# Surface energy, mean nearest-neighbour distance, electron affinity and ionisation energy of films that contain nickel

We calculated the surface energy, mean nearest-neighbour distance, electron affinity and ionisation energy of 6 films that contain nickel with PBE, using GPAW, and the results are collected in the following table.

```
crystal         crystal structure    film  surface energy (J/m²)  mean nearest-neighbour distance (Å)  electron affinity (eV)  ionisation energy (eV)
NiWO4(001)                   P2/c   5.0 Å                   0.82                                1.808                   6.239                     6.5
CoNiF4(010)                  Cmmm  10.0 Å                   0.47                                2.010                   5.929                     5.9
VNiSi(110)           half-Heusler   7.8 Å                   1.92                                2.324                   4.756                     4.8
Ga2NiSe4(101)               I-42m   4.9 Å                   0.36                                2.359                   5.177                     5.3
NiSnAs2(11-20)                R3m   6.0 Å                   0.49                                2.361                   4.464                     4.5
SrNi2As2(101)              I4/mmm   3.9 Å                   0.66                                2.436                   4.500                     4.6
```

Among the crystals considered, NiWO4(001) has the highest ionisation energy (6.5 eV) and NiSnAs2(11-20) the lowest (4.5 eV). The electron affinity and the ionisation energy rank the crystals in precisely the same order.